Calculated mean nearest-neighbour distance and work function for single layers that contain selenium

The table lists mean nearest-neighbour distance and work function for 17 single layers that contain selenium, calculated with PBEsol in VASP.

```
crystal       mean nearest-neighbour distance (Å)  work function (eV)
HfMoSe4                                     2.566               5.665
Hf3SnSe8                                    2.665               5.653
Ge2Sn2Se7O                                  2.421               5.585
Ta2Sn2Se3S5                                 2.500               5.342
ZrTi3TeSe7                                  2.558               5.271
Ta2Sn2Se5S3                                 2.543               5.245
VPtSe4                                      2.496               5.193
PtWSe2S2                                    2.440               5.085
ZrHf2TaSe8                                  2.621               5.060
TaMoTe2Se2                                  2.602               5.000
NbWTe2Se2                                   2.604               4.988
HfTiTe2Se2                                  2.635               4.964
WMo3Se12                                    2.378               4.962
ZrHfTe2Se2                                  2.725               4.962
W2SnTe2Se2S2                                2.521               4.820
Ta2SiSe2                                    2.547               4.758
ReMoSe3S                                    2.455               4.283
```

The mean nearest-neighbour distance is largest for ZrHfTe2Se2, at 2.725 Å, and smallest for WMo3Se12, at 2.378 Å. In this set, the work function does not follow the mean nearest-neighbour distance in any clear way.